Electron affinity and ionisation energy of sheets that contain antimony

Calculated values of the electron affinity and ionisation energy are reported for 10 sheets that contain antimony. GPAW was used throughout, with HSE06@PBE as the method. All calculations were performed on geometries previously relaxed with PBE+D3(BJ).

```
crystal	form	electron affinity (eV)	ionisation energy (eV)
Sb2TeSeS	3 layers	4.55	5.47
Sb4Te3Se3	single layer	3.91	4.59
Sb4Se3S3	single layer	4.75	5.73
Bi2Sb2Te3Se3	2 layers	4.49	5.09
BiSbTe3	single layer	4.03	5.30
Bi5SbTe9	2 layers	4.21	5.00
BiSb3Te4Se2	single layer	4.05	5.12
Sb2Te3	single layer	3.83	5.03
Bi2Sb2Te5Se	2 layers	4.34	4.93
BiSbI6	3 layers	3.72	6.50
```

The largest electron affinity in the table is found for Sb4Se3S3 (4.75 eV), and the smallest for BiSbI6 (3.72 eV). Within this set, the ionisation energy and the electron affinity appear to be unrelated.